## The mean nearest-neighbour distance, Fermi velocity and density of states near the Fermi level of crystals that contain titanium

The following table contains the mean nearest-neighbour distance, Fermi velocity and density of states near the Fermi level of 7 crystals that contain titanium. None of the values are measured. They were obtained from calculations with PBE+SOC in VASP.

| crystal | mean nearest-neighbour distance (Å) | mean Fermi velocity (×10⁵ m/s) | DOS within 0.2 eV of the Fermi level (states/eV per atom) |
|---|---|---|---|
| TiRu (CsCl type) | 2.668 | 7.01 | 0.3 |
| TiIr3 (I4/mmm) | 2.744 | 3.46 | 0.8 |
| TiAl3 (I4/mmm) | 2.719 | 4.55 | 0.4 |
| TiGa3 (I4/mmm) | 2.688 | 5.38 | 0.4 |
| TiRu3 (I4/mmm) | 2.700 | 3.28 | 1.3 |
| TiN (rock salt) | 2.126 | 6.90 | 0.4 |
| TiRh3 (Cu3Au type) | 2.719 | 3.96 | 0.9 |

The Fermi velocity and the mean nearest-neighbour distance tend to move in opposite directions: most crystals with a higher Fermi velocity have a smaller mean nearest-neighbour distance. The comparison of TiAl3 with TiRu3 runs against this pattern. Although TiAl3 has a higher Fermi velocity (4.55 ×10⁵ m/s versus 3.28 ×10⁵ m/s), its mean nearest-neighbour distance of 2.719 Å is larger than that of TiRu3 (2.700 Å). Little separates TiRu and TiN in Fermi velocity (7.01 ×10⁵ m/s and 6.90 ×10⁵ m/s), but their mean nearest-neighbour distance clearly differs, at 2.668 Å and 2.126 Å respectively. Of all the entries, TiN shows the smallest mean nearest-neighbour distance and TiIr3 the largest, with values of 2.126 Å and 2.744 Å respectively.